### Values of mean nearest-neighbour distance and band gap across single layers that contain sulfur

Below are calculated mean nearest-neighbour distance and band gap for 8 single layers that contain sulfur. The method throughout is AM05, and the code is Quantum ESPRESSO.

| crystal | mean nearest-neighbour distance (Å) | band gap (eV) |
|---|---|---|
| PtS2 | 2.37 | 1.8 |
| TiSnS4 | 2.46 | 0.0 |
| NbSnS4 | 2.49 | 0.0 |
| TaNbSe2S2 | 2.50 | 0.0 |
| HfSnS4 | 2.54 | 0.3 |
| Zr3HfS8 | 2.54 | 1.0 |
| ZrSnS4 | 2.55 | 0.2 |
| Zr3SnS8 | 2.56 | 0.0 |

The mean band gap is 0.1 eV among the 5 crystals that contain tin and 0.9 eV among the rest. Knowing the mean nearest-neighbour distance of a crystal here does not tell you much about its band gap.